Computed Poisson's ratio and heat capacity at 300 K across crystals of space group Pmma

For this screening we calculated the Poisson's ratio and heat capacity at 300 K of 13 crystals of space group Pmma using PET-OMAD-S as implemented in UPET, and the results are collected in the table.

```
crystal  Poisson's ratio  isobaric heat capacity at 300 K (J/(K·mol of atoms))
CdAu              0.3973                                                 25.86
MgCd              0.3591                                                 24.96
ScTi              0.3295                                                 23.61
TaPt              0.3115                                                 24.47
PtRe              0.3084                                                 24.37
NbPt              0.3072                                                 24.27
PtW               0.2933                                                 24.27
VPt               0.2914                                                 23.71
PtMo              0.2885                                                 23.93
IrW               0.2874                                                 24.16
OsRe              0.2778                                                 24.03
IrMo              0.2778                                                 23.88
SiGe              0.2535                                                 21.68
```

As a rule, though not without exceptions, a crystal with a higher Poisson's ratio in this table also has a higher heat capacity at 300 K. Not every crystal fits, though. ScTi has a Poisson's ratio of 0.3295 against 0.2874 for IrW, but its heat capacity at 300 K, at 23.61 J/(K·mol of atoms), is lower than the 24.16 J/(K·mol of atoms) of IrW. In the series VPt 0.2914, NbPt 0.3072, TaPt 0.3115, only one element changes, moving down its group, and the Poisson's ratio rises at every step.